Calculations with PET-OMAD-S in UPET 0.3.1 supply the formation energy and Grüneisen parameter of 17 crystals that contain lithium, which the following table sets side by side.

```
crystal,structure,formation energy (eV/atom),Grüneisen parameter at 300 K
LiMg7,P-6m2,-0.0179,1.5
LiAg,CsCl type,-0.1829,2.0
LiAlSi,half-Heusler,-0.2055,1.1
LiScAl6,Fm-3m,-0.2801,1.5
Li2InAg,F-43m,-0.3079,1.6
LiHgP,half-Heusler,-0.3284,1.9
LiPt2,cubic Laves,-0.3648,1.2
LiIn2Rh,Heusler,-0.4421,1.9
LiCdAs,half-Heusler,-0.4686,1.5
LiBeAs,P4/nmm,-0.4987,1.2
Li3ScPd4,Im-3m,-0.5563,1.9
LiBeP,P4/nmm,-0.5994,1.4
Li2PtSb,F-43m,-0.6745,1.9
LiMgN,half-Heusler,-0.7177,1.4
Na3LiTe2,Pn-3m,-0.8992,2.1
LiYTe2,R-3m,-1.3237,1.3
Na2LiY3S6,C2/m,-1.9001,1.1
```

The highest formation energy belongs to LiMg7 (-0.0179 eV/atom) and the lowest to Na2LiY3S6 (-1.9001 eV/atom). In these crystals, the Grüneisen parameter does not follow the formation energy in any clear way.